Calculated mean nearest-neighbour distance, formation energy and density of crystals of three elements

For 12 crystals of three elements, the table gives the mean nearest-neighbour distance, formation energy and density. These are calculated values, obtained with rev-vdW-DF2 in VASP 6.6.1. Note the difference in origin: the mean atomic mass follows from the formula, while the other values were calculated.

| crystal | mean nearest-neighbour distance (Å) | formation energy (eV/atom) | density (g/cm³) | mean atomic mass (u) |
|---|---|---|---|---|
| CoRu2Sn (Heusler) | 2.66 | 0.167 | 10.9 | 94.9 |
| Pt3Te2Se4 (P-3m1) | 2.60 | -0.351 | 9.7 | 128.5 |
| GeBi2Te4 (I-4m2) | 3.04 | -0.065 | 7.1 | 143.0 |
| WTeO6 (Pmmn) | 1.87 | -1.430 | 6.9 | 50.9 |
| ZrHfSe4 (P2/m) | 2.68 | -1.358 | 6.5 | 97.6 |
| TaMoS4 (P-3m1) | 2.44 | -1.102 | 6.0 | 67.5 |
| NbSnSe4 (C2/m) | 2.64 | -0.546 | 6.0 | 87.9 |
| Fe2Ge2O5 (P-3m1) | 1.99 | -1.010 | 5.1 | 37.4 |
| Sc2Ge3Se6 (R3m) | 2.63 | -0.888 | 5.0 | 71.1 |
| InB5As6 (Amm2) | 2.01 | 0.595 | 4.3 | 51.5 |
| NbSi3C4 (P3m1) | 1.92 | -0.051 | 4.1 | 28.2 |
| AlBP2 (Cmm2) | 1.97 | 0.142 | 2.0 | 24.9 |

Of all the crystals in the table, InB5As6 has the highest formation energy, 0.595 eV/atom, and WTeO6 the lowest, -1.430 eV/atom. The density and the formation energy do not appear to be related in any clear way here.